Surface energy and mean nearest-neighbour distance of films that contain nitrogen

Entries: 13 films that contain nitrogen. For each, surface energy and mean nearest-neighbour distance as calculated with PET-MAD-S 1.6 (UPET).

```
crystal	crystal structure	film	surface energy (J/m²)	mean nearest-neighbour distance (Å)
TiNb3N4(100)	Imm2	7.4 Å	3.3	2.1102
NbWCN(11-20)	P3m1	8.8 Å	3.3	2.1198
Ta2NbN3(10-10)	P-62c	9.1 Å	3.1	2.0340
TaNbN(11-20)	P3m1	4.6 Å	2.9	2.0677
W2MoN3(10-10)	P-62m	12.9 Å	2.2	2.1357
ZrTiN(100)	Cmmm	13.9 Å	2.2	2.1325
Zr2N2O(001)	Pnma	8.4 Å	2.1	2.0374
Zr2HfCN2(010)	Imm2	4.6 Å	1.8	2.2311
AlBAsN(010)	Cm	3.9 Å	1.7	1.6709
AlGa3In2N6(10-10)	P31m	14.8 Å	1.6	1.9343
WN(11-20)	wurtzite	5.8 Å	1.4	1.9367
Ta2V3CN4(110)	I4/mmm	4.2 Å	1.0	2.0475
Sr2N(11-20)	R-3m	7.6 Å	0.6	2.3636
```

Range of mean nearest-neighbour distance: from 1.6709 Å for AlBAsN(010) to 2.3636 Å for Sr2N(11-20). The table gives no clear link between mean nearest-neighbour distance and surface energy. Similar mean nearest-neighbour distance, different surface energy: TiNb3N4(100) (2.1102 Å, 3.3 J/m²) and W2MoN3(10-10) (2.1357 Å, 2.2 J/m²).